## Minimum direct gap and effective hole mass calculated for crystals of space group P3m1 that contain phosphorus

The 8 crystals of space group P3m1 that contain phosphorus in the table below were treated with WC in FLEUR MaX-R8.1, and their calculated minimum direct gap and effective hole mass are listed. The structures were not relaxed in this step but had already been optimised with PBEsol. It should be borne in mind that the mean atomic mass is determined by the formula and not by the calculations.

\begin{tabular}{lrrr}
\hline
crystal & mean atomic mass (u) & minimum direct gap (eV) & hole mass (mₑ) \\
\hline
Al2InP3 & 43.6 & 1.82 & 0.295 \\
CaMg2BiP & 65.7 & 0.63 & 0.205 \\
Ga2InP3 & 57.9 & 0.90 & 0.191 \\
AlGaInP3 & 50.7 & 1.03 & 0.245 \\
Al3AsP2 & 36.3 & 2.34 & 0.306 \\
GaBPN & 31.4 & 0.44 & 0.396 \\
AlBP2 & 24.9 & 1.22 & 0.411 \\
Ga2BP3 & 40.5 & 0.87 & 0.240 \\
\hline
\end{tabular}

Values of the effective hole mass range from 0.191 mₑ for Ga2InP3 to 0.411 mₑ for AlBP2. Broadly speaking, the mean atomic mass and the effective hole mass move in opposite directions: where the former is higher, the latter is usually smaller. This tendency is not without exceptions. Al2InP3 has a higher mean atomic mass than Ga2BP3 (43.6 u against 40.5 u), yet its effective hole mass is larger (0.295 mₑ against 0.240 mₑ). The mean effective hole mass is 0.349 mₑ for the 3 crystals that contain boron and 0.248 mₑ for those that do not.